**Table of surface energy and work function for films with (100) faces**

This table holds calculated surface energy and work function for 12 films with (100) faces, obtained with PBE in GPAW.

| crystal | crystal structure | film | surface energy (J/m²) | work function (eV) |
|---|---|---|---|---|
| TaReSi4(100) | C2/m | 11.9 Å | 1.97 | 5.05 |
| CoAsP(100) | P2_1 | 10.4 Å | 1.00 | 4.94 |
| NiPdSi2(100) | Pmn2_1 | 6.8 Å | 1.49 | 4.62 |
| Mn2GaSi(100) | Pmn2_1 | 7.7 Å | 1.26 | 4.51 |
| YCoIrSi2(100) | I-4m2 | 6.0 Å | 2.07 | 4.27 |
| ZrPtSi2(100) | Pmn2_1 | 6.1 Å | 1.18 | 4.26 |
| Mo2SiGe(100) | P2_1 | 4.9 Å | 1.81 | 4.19 |
| TiVGe2(100) | Immm | 5.3 Å | 1.68 | 4.17 |
| NbWO4(100) | I-4m2 | 6.0 Å | 1.29 | 4.15 |
| CuBiSeO(100) | P4/nmm | 5.9 Å | 0.46 | 3.97 |
| TiSi2(100) | Fddd | 7.2 Å | 2.06 | 3.90 |
| Y3Al2(100) | P4_2/mnm | 12.4 Å | 1.19 | 3.25 |

The surface energy ranged from 0.46 J/m² for CuBiSeO(100) to 2.07 J/m² for YCoIrSi2(100). The values showed no evident connection between work function and surface energy. CuBiSeO(100) and TiSi2(100) had nearly the same work function, 3.97 eV and 3.90 eV, but clearly different surface energy: 0.46 J/m² against 2.06 J/m². For the crystals that contain silicon, 7 in all, the mean surface energy came to 1.69 J/m². The others averaged 1.12 J/m².